**Layer spacing, energy above the bulk and mean nearest-neighbour distance across a set of sheets that contain zirconium**

This section looks at 17 sheets that contain zirconium. For each of them, the layer spacing, energy above the bulk and mean nearest-neighbour distance were calculated with PET-OMat-S+D3(BJ), using UPET.

| crystal | form | layer spacing (Å) | energy above the bulk (J/m²) | mean nearest-neighbour distance (Å) |
|---|---|---|---|---|
| ZrSnSe2S2 | 3 layers | 5.914 | 0.392 | 2.5973 |
| Zr2Se3S | 2 layers | 5.996 | 0.448 | 2.6219 |
| ZrSe2 | 2 layers | 6.054 | 0.471 | 2.6885 |
| ZrCl2 | 2 layers | 6.454 | 0.326 | 2.5980 |
| ZrSnS4 | 2 layers | 5.764 | 0.376 | 2.5575 |
| ZrHfSn2S8 | 2 layers | 5.812 | 0.368 | 2.5452 |
| ZrHfSe3S | 2 layers | 6.021 | 0.440 | 2.6098 |
| ZrS2 | 5 layers | 5.716 | 0.440 | 2.5584 |
| Zr3TiSe8 | 2 layers | 7.624 | 0.402 | 2.5592 |
| ZrPI | 4 layers | 6.296 | 0.504 | 2.6965 |
| ZrHfSeS3 | 2 layers | 5.852 | 0.432 | 2.5623 |
| ZrHf2SeS5 | 2 layers | 5.819 | 0.430 | 2.5510 |
| ZrS3 | 2 layers | 8.780 | 0.381 | 2.3385 |
| ZrHf3S8 | 2 layers | 5.743 | 0.427 | 2.5402 |
| ZrHfS6 | 2 layers | 8.781 | 0.390 | 2.3330 |
| ZrHf3Se8 | 2 layers | 6.082 | 0.451 | 2.6705 |
| ZrHf2Se6 | 3 layers | 6.066 | 0.457 | 2.6705 |

When the crystals are compared, those with a higher energy above the bulk usually also show a larger mean nearest-neighbour distance, though there may be exceptions. ZrHf3S8 departs from this tendency: its energy above the bulk is higher than that of ZrCl2 (0.427 J/m² against 0.326 J/m²), yet its mean nearest-neighbour distance is smaller (2.5402 Å against 2.5980 Å). The mean nearest-neighbour distance ranges from 2.3330 Å for ZrHfS6 up to 2.6965 Å for ZrPI.